The table lists the elastic constant C44, formation energy, Young's modulus and band gap of 10 crystals of space group Pm-3m, calculated with PBEsol in Quantum ESPRESSO.

| crystal | C44 (GPa) | formation energy (eV/atom) | Young's modulus (GPa) | band gap (eV) |
|---|---|---|---|---|
| Ca3PF3 | 28 | -2.6503 | 86.41 | 2.2 |
| AlFe3B | 75 | -0.1598 | 274.93 | 0.0 |
| Mg3PCl3 | 35 | -1.4385 | 91.73 | 2.3 |
| Na3IO | 23 | -1.3304 | 54.09 | 2.1 |
| Ti3AlGe | 16 | 0.2471 | 112.83 | 0.0 |
| Mg4N | 54 | -0.2331 | 101.05 | 0.0 |
| MgNi3B | 24 | -0.2546 | 140.94 | 0.0 |
| La3InC | 35 | -0.3159 | 91.59 | 0.0 |
| HfTa3C4 | 193 | -0.7815 | 568.26 | 0.0 |
| Cr3AlN | 90 | -0.3933 | 310.28 | 0.0 |

On the whole, the band gap falls as the Young's modulus rises, though not in every case. The tendency does not hold for Mg3PCl3 and Na3IO: the Young's modulus of Mg3PCl3 is higher (91.73 GPa against 54.09 GPa), but its band gap, 2.3 eV, is larger than that of Na3IO, 2.1 eV. The Young's modulus of HfTa3C4, 568.26 GPa, is the highest in the table, and that of Na3IO, 54.09 GPa, is the lowest.